In VASP 6.6.1, with HSEsol, the net spin moments per atom were calculated for 6 crystals that contain selenium, and the table reports the results. Before these calculations, all structures were relaxed with PBE. From the formula alone follows the mean atomic mass, which is therefore not a calculated quantity.

```
crystal            net moment per atom (μB)  mean atomic mass (u)
NaCrSe2 (R-3m)                         0.75                    58
ZnCr2Se4 (spinel)                      0.86                    69
CsCrP2Se7 (C2)                         0.27                    73
Mn2TeSe (P-6m2)                        0.00                    79
Mn2TeSe (P3m1)                         2.50                    79
ZrCrAgSe4 (P2/m)                       0.43                    81
```

The largest net spin moment per atom in the table belongs to Mn2TeSe (P3m1) (2.50 μB), the smallest to Mn2TeSe (P-6m2) (0.00 μB). Between the net spin moment per atom and the mean atomic mass, no clear relation can be seen in these results.